**A data brief on crystals of space group P-3m1 that contain oxygen: band gap and formation energy**

For 9 crystals of space group P-3m1 that contain oxygen, the band gap and formation energy were calculated with r2SCAN, using VASP 6.6.1, and are listed in the table. The column for mean atomic mass needs no calculation, since the formula determines it.

```
crystal     band gap (eV)  mean atomic mass (u)  formation energy (eV/atom)
ReW2O9                0.0                    58                      −2.068
BaHfSb2O8             3.1                    57                      −2.288
Ce2ZrO6               2.0                    52                      −3.740
BaHfAs2O8             4.6                    49                      −2.447
Ti3Mo3C2O4            0.0                    43                      −1.117
BaHfP2O8              5.1                    42                      −3.174
Zr2NbO6               0.0                    41                      −3.344
BaHfN2O8              3.7                    39                      −1.435
Zr2GeO6               2.7                    39                      −2.833
```

- The band gap changes direction along the group series BaHfN2O8 3.7 eV, BaHfP2O8 5.1 eV, BaHfAs2O8 4.6 eV, BaHfSb2O8 3.1 eV.
- No clear trend links the band gap to the mean atomic mass in the data shown.
- Of the crystals listed, 4 contain barium. Their mean band gap is 4.1 eV, compared with 0.9 eV for the others.